**Computed change in volume per atom and distance to the site's neighbours for zinc-doped crystals**

Below are 11 zinc-doped crystals with their change in volume per atom and distance to the site's neighbours, each calculated with PET-MAD-S 1.6 using UPET 0.3.1.

| crystal | crystal structure | defect | change in volume (%) | mean distance to neighbours (Å) |
|---|---|---|---|---|
| GaAlN2 | P3m1 | Zn-doped, cell of 32 atoms | 0.98 | 2.007 |
| Ag2CO3 | P2_1/m | Zn-doped, cell of 36 atoms | −0.01 | 2.017 |
| AlGa2As2N | Pm | Zn-doped, cell of 24 atoms | −0.59 | 2.338 |
| YSc2InN4 | I-4m2 | Zn-doped, cell of 32 atoms | −1.13 | 2.352 |
| In6SbP5 | Pm | Zn-doped, cell of 24 atoms | −2.26 | 2.417 |
| Ga3AlAs4 | Pmm2 | Zn-doped, cell of 32 atoms | −0.31 | 2.427 |
| GaCuSiSe4 | I-4 | Zn-doped, cell of 35 atoms | −0.15 | 2.446 |
| Ga3BiAs2 | Cm | Zn-doped, cell of 24 atoms | −0.72 | 2.535 |
| SrAl2Si2 | P-3m1 | Zn-doped, cell of 30 atoms | −0.02 | 2.555 |
| TiAl6Pt2 | I4/mmm | Zn-doped, cell of 36 atoms | −0.18 | 2.564 |
| Al2Cu | P2/m | Zn-doped, cell of 36 atoms | −0.28 | 2.692 |

The distance to the site's neighbours and the change in volume per atom show no clear relation in this table.